# Crystals of the Cu3Au type that contain copper compared by density of states near the Fermi level and Debye temperature

This table holds density of states near the Fermi level and Debye temperature for 6 crystals of the Cu3Au type that contain copper. The values come from r2SCAN calculations run in the unnamed plane-wave code.

```
crystal,DOS within 0.2 eV of the Fermi level (states/eV per atom),elastic Debye temperature (K)
Al3Cu,0.34,451.26
CoCu3,0.43,391.53
Cu3Pt,0.42,316.93
Li3Cu,0.34,301.89
CuAg3,0.26,265.00
Cd3Cu,0.30,168.42
```

For the Debye temperature, the two ends of the table are Cd3Cu at 168.42 K and Al3Cu at 451.26 K. In most pairs, the crystal with the higher Debye temperature also has the higher density of states near the Fermi level. Al3Cu and Cu3Pt go against this. The Debye temperature is 451.26 K for Al3Cu and 316.93 K for Cu3Pt, while the density of states near the Fermi level is 0.34 states/eV per atom for Al3Cu and 0.42 states/eV per atom for Cu3Pt, so Al3Cu has the lower density of states near the Fermi level despite its higher Debye temperature.